**Table of band gap and formation energy for crystals that contain barium**

Using SIESTA 5.4.2 with LDA, we calculated the band gap and formation energy for 11 crystals that contain barium. The table shows what came out.

| crystal | structure | band gap (eV) | formation energy (eV/atom) |
|---|---|---|---|
| RbBaLi2Se4 | I4mm | 0.00 | -1.350 |
| BaNaInP2 | P-4m2 | 0.00 | -0.231 |
| Ba2Ca2Cu3HgO8 | P4/mmm | 0.00 | -2.099 |
| BaGe2 | CdI2 type | 0.00 | -0.658 |
| BaCu2AsP | I4mm | 0.00 | -0.569 |
| Ba3CaRu2S9 | P-3m1 | 0.00 | -1.316 |
| BaSb2O6 | P-31m | 2.72 | -2.089 |
| Ba2ScTaO6 | Fm-3m | 3.01 | -3.744 |
| BaCaScTaO6 | F-43m | 3.03 | -3.666 |
| BaSrZr2O6 | Pmm2 | 3.16 | -3.863 |
| BaCaHf2O6 | Pmm2 | 3.50 | -3.831 |

The formation energy spans from -3.863 eV/atom for BaSrZr2O6 to -0.231 eV/atom for BaNaInP2. On the whole, the formation energy goes down as the band gap goes up: where the band gap is larger, the formation energy tends to be lower. Not every pair fits. BaSb2O6 has a band gap of 2.72 eV and Ba2Ca2Cu3HgO8 one of 0.00 eV, so the band gap of BaSb2O6 is larger, but the formation energy of BaSb2O6 is higher: -2.089 eV/atom, compared with -2.099 eV/atom for Ba2Ca2Cu3HgO8. Among the crystals that contain oxygen, 6 in all, the mean formation energy is -3.215 eV/atom, while the remaining crystals average -0.825 eV/atom. Band gaps calculated with LDA are usually smaller than measured ones.